**Table of distance to the site's neighbours and change in volume per atom for point defects in crystals that contain selenium**

For 9 point defects in crystals that contain selenium we calculated the distance to the site's neighbours and change in volume per atom with rVV10, using the unnamed code, and the results are collected in the following table.

| crystal | crystal structure | defect | mean distance to neighbours (Å) | change in volume (%) |
|---|---|---|---|---|
| ZrMoSe4 | P-6m2 | Sb-doped, cell of 24 atoms | 3.09 | 0.468 |
| Ga3InSe4 | P3m1 | Sn-doped, cell of 32 atoms | 2.74 | 0.813 |
| TiMo3Te2Se6 | Imm2 | Br-doped, cell of 24 atoms | 2.63 | -0.526 |
| WMo3Te6Se2 | P3m1 | Sb-doped, cell of 48 atoms | 2.90 | 1.917 |
| Mo2Te3Se | P3m1 | 25% Cl | 2.67 | -0.231 |
| Se | P3_121 | 3.7% Cu | 2.47 | -2.515 |
| Pt5Te2Se8 | P3m1 | Sb-doped, cell of 45 atoms | 2.70 | 0.476 |
| Sb2Te2Se | R-3m | Bi-doped, cell of 35 atoms | 3.11 | 0.456 |
| HgSe | P3_221 | Pt-doped, cell of 24 atoms | 2.52 | -2.955 |

On the whole, the change in volume per atom goes up with the distance to the site's neighbours: where the distance to the site's neighbours is larger, the change in volume per atom tends to be larger too. The tendency does not hold everywhere. Compare Bi-doped Sb2Te2Se and Sn-doped Ga3InSe4: the distance to the site's neighbours is 3.11 Å for Bi-doped Sb2Te2Se and 2.74 Å for Sn-doped Ga3InSe4, while the change in volume per atom is 0.456 % for Bi-doped Sb2Te2Se and 0.813 % for Sn-doped Ga3InSe4, so the change in volume per atom of Bi-doped Sb2Te2Se is smaller. Averaged over the 5 crystals that contain tellurium, the change in volume per atom is 0.418 %. For the rest it is -1.047 %.